### Mean nearest-neighbour distance, density and formation energy of crystals of four elements

In this section I turn to 13 crystals of four elements. Their mean nearest-neighbour distance, density and formation energy, as listed below, come from calculations with PBEsol that I carried out in GPAW. I have included the mean atomic mass for reference. It is taken from the formula, not computed.

| crystal | mean nearest-neighbour distance (Å) | density (g/cm³) | mean atomic mass (u) | formation energy (eV/atom) |
|---|---|---|---|---|
| In5Au3Sn3Sb (Amm2) | 2.848 | 8.95 | 136.91 | -0.127 |
| Ge2BiSbTe5 (P1) | 2.854 | 6.75 | 123.78 | -0.082 |
| Ta4AlTe4Se4 (F-43m) | 2.554 | 8.21 | 121.31 | -0.607 |
| Pt2Ir2Si3Ge (Pm) | 2.416 | 13.06 | 116.44 | -0.689 |
| Zn2Hg2Se3S (Pm) | 2.442 | 6.73 | 100.11 | -0.433 |
| CuAgPdSn (Pmn2_1) | 2.749 | 10.36 | 99.14 | -0.196 |
| BaTiAg2Se4 (I222) | 2.554 | 5.75 | 89.60 | -0.923 |
| LiGa2CuSe4 (I-4) | 2.422 | 4.88 | 65.73 | -0.667 |
| LaAgW2O8 (C2/m) | 1.916 | 7.56 | 61.87 | -2.285 |
| SrScCuS3 (Cmcm) | 2.443 | 4.18 | 48.72 | -1.698 |
| Y2TaNbO8 (C2) | 1.954 | 6.68 | 48.30 | -3.305 |
| Y4Ti3SnO14 (R-3m) | 2.024 | 5.38 | 38.27 | -3.241 |
| Al2B3As3P2 (Cm) | 2.104 | 3.88 | 37.31 | -0.104 |

I find that mean atomic mass and mean nearest-neighbour distance tend to rise together: where the mean atomic mass is higher, the mean nearest-neighbour distance is usually larger as well. A counterexample: Pt2Ir2Si3Ge (mean atomic mass 116.44 u, mean nearest-neighbour distance 2.416 Å) and BaTiAg2Se4 (mean atomic mass 89.60 u, mean nearest-neighbour distance 2.554 Å). The mean atomic mass of Pt2Ir2Si3Ge is higher, yet its mean nearest-neighbour distance is smaller. Likewise, LaAgW2O8 has a higher mean atomic mass than Al2B3As3P2, at 61.87 u against 37.31 u, while its mean nearest-neighbour distance of 1.916 Å is nonetheless smaller than the value of 2.104 Å for Al2B3As3P2. The mean nearest-neighbour distance ranges from 1.916 Å for LaAgW2O8 to 2.854 Å for Ge2BiSbTe5. The mean atomic mass hardly distinguishes SrScCuS3 from Y2TaNbO8, being 48.72 u and 48.30 u respectively. Their mean nearest-neighbour distance does: 2.443 Å for SrScCuS3, 1.954 Å for Y2TaNbO8.